## Calculated density of states near the Fermi level and work function across films that contain zinc

We run VASP with PBEsol on 7 films that contain zinc and report their calculated density of states near the Fermi level and work function in the table.

| crystal | crystal structure | film | DOS within 0.2 eV of the Fermi level (states/eV per atom) | work function (eV) |
|---|---|---|---|---|
| Ca3ZnAg2(001) | – | 14 Å, Zn at the surface | 0.71 | 3.115 |
| ScZn(110) | CsCl type | 14.0 Å | 1.11 | 3.885 |
| Zr4Zn2CoPd(110) | – | 10 Å, Co at the surface | 1.19 | 4.122 |
| Zn2Al21Ag5(11-20) | – | 10 Å, Zn at the surface | 0.45 | 4.138 |
| Zn3Ru(100) | – | 7 Å, Zn at the surface | 0.63 | 4.420 |
| MgZnAu2(110) | – | 9 Å, Zn at the surface | 0.36 | 4.660 |
| Zn2InCdPt4(110) | – | 8 Å, In at the surface | 0.49 | 4.672 |

The density of states near the Fermi level ranges from 0.36 states/eV per atom for MgZnAu2(110) to 1.19 states/eV per atom for Zr4Zn2CoPd(110). A larger work function tends to go with a lower density of states near the Fermi level in this set. An exception is Zr4Zn2CoPd(110), whose work function of 4.122 eV is larger than that of Ca3ZnAg2(001) (3.115 eV), while its density of states near the Fermi level, 1.19 states/eV per atom, is higher than that of Ca3ZnAg2(001), 0.71 states/eV per atom.